Longitudinal speed of sound and isotopically pure lattice thermal conductivity at 300 K for crystals that contain boron

The table below lists 10 crystals that contain boron with their longitudinal speed of sound and isotopically pure lattice thermal conductivity at 300 K. All values were calculated with PBEsol in VASP.

| crystal | longitudinal speed of sound (km/s) | lattice thermal conductivity at 300 K, single isotopes (W/(m K)) |
|---|---|---|
| LiGeBSe4 (I-4) | 3.653 | 4.81 |
| LiPbBO4 (I-4) | 4.561 | 6.74 |
| GaB2As3 (P3m1) | 6.141 | 57.20 |
| Al2BSbP2 (P3m1) | 6.783 | 55.22 |
| Mg3BN3 (P4/mmm) | 8.228 | 16.11 |
| Al2BP3 (Imm2) | 8.561 | 60.93 |
| AlB3P4 (P-43m) | 9.890 | 94.08 |
| Al2GaBN4 (I-4) | 10.022 | 75.08 |
| B2PN (Pmc2_1) | 12.769 | 158.91 |
| BN (wurtzite) | 16.090 | 1329.00 |

Among these crystals, BN has the highest longitudinal speed of sound (16.090 km/s) and LiGeBSe4 the lowest (3.653 km/s). On the whole, a higher longitudinal speed of sound goes with a higher isotopically pure lattice thermal conductivity at 300 K in this table. Expect some exceptions.

Not every pair follows this. For Mg3BN3 the longitudinal speed of sound is 8.228 km/s and the isotopically pure lattice thermal conductivity at 300 K is 16.11 W/(m K). For GaB2As3 they are 6.141 km/s and 57.20 W/(m K). So the higher longitudinal speed of sound here comes with the lower isotopically pure lattice thermal conductivity at 300 K. Averaged over the 4 crystals that contain nitrogen, the longitudinal speed of sound is 11.777 km/s, compared with 6.598 km/s for the rest. Calculations of this kind do not tell us whether all of these crystals can actually be made. Some of them exist only on paper.